The table lists work function and mean nearest-neighbour distance for 11 sheets that contain tellurium. All values were obtained from PBEsol calculations in VASP.

```
crystal     work function (eV)  mean nearest-neighbour distance (Å)
HfTe5                     4.45                               2.8785
TiWTe2Se2                 4.94                               2.5778
Ga2Te2Se                  5.07                               2.6631
Au2Te2Se                  4.78                               2.7120
Ta3Te2S4                  4.71                               2.5200
HfPbTe2S2                 5.67                               2.6527
Ga2SnTe4                  4.89                               2.8446
Zn2TeSe                   4.68                               2.5919
ZrHfTe2S2                 5.08                               2.6383
Hf3Te2Se3S                4.86                               2.6485
FeTe                      4.25                               2.5277
```

In this set, mean nearest-neighbour distance and work function appear unrelated. Mean nearest-neighbour distances range from 2.5200 Å for Ta3Te2S4 to 2.8785 Å for HfTe5.